# Minimum optical phonon frequency and mean nearest-neighbour distance for a set of crystals of space group Pa-3

Below are 8 crystals of space group Pa-3 with their minimum optical phonon frequency and mean nearest-neighbour distance, all computed with r2SCAN using the unnamed code.

| crystal | min. optical phonon at Γ (cm⁻¹) | mean nearest-neighbour distance (Å) |
|---|---|---|
| GeN2 | 226.9 | 1.6387 |
| MgO2 | 227.3 | 1.6846 |
| SiO2 | 344.8 | 1.8159 |
| MgH2 | 154.0 | 1.9565 |
| InN | 74.5 | 2.1303 |
| GaAs | 71.4 | 2.4137 |
| InAs | 49.1 | 2.6167 |
| InSb | 36.8 | 2.8181 |

Of all entries, InSb reaches the largest mean nearest-neighbour distance, 2.8181 Å, while GeN2 has the smallest mean nearest-neighbour distance, 1.6387 Å. Sorting by minimum optical phonon frequency roughly reverses the order by mean nearest-neighbour distance, with smaller mean nearest-neighbour distances mostly among crystals of higher minimum optical phonon frequency. An exception: SiO2 has a higher minimum optical phonon frequency than GeN2 (344.8 cm⁻¹ against 226.9 cm⁻¹), yet its mean nearest-neighbour distance is larger (1.8159 Å against 1.6387 Å).